**On the distance to the site's neighbours and change in volume per atom of point defects in crystals that contain sulfur**

Below are distance to the site's neighbours and change in volume per atom of 8 point defects in crystals that contain sulfur, all computed with PBEsol using VASP 6.6.1.

```
crystal   crystal structure                      defect  mean distance to neighbours (Å)  change in volume (%)
Zn5SeS4                 R3m  In-doped, cell of 40 atoms                           2.6040                  2.23
MgS                  P6_3mc  Se-doped, cell of 48 atoms                           2.5382                  0.61
PtSnS                 P2_13  Te-doped, cell of 24 atoms                           2.6370                  2.72
Tl2Ni3S2               R-3m                      25% Cl                           2.2298                  1.81
GeS                     R3m                    12.5% Sb                           2.7702                  2.88
Cd5Te4S                 R3m  Se-doped, cell of 30 atoms                           2.6477                 -1.26
CuS                P6_3/mmc                     16.7% N                           2.0419                 -7.80
TlBiSeS                 R3m  Cd-doped, cell of 28 atoms                           2.8712                 -2.06
```

The change in volume per atom spans from -7.80 % for CuS with 16.7% N to 2.88 % for GeS with 12.5% Sb. In this set, the distance to the site's neighbours does not follow the change in volume per atom in any clear way.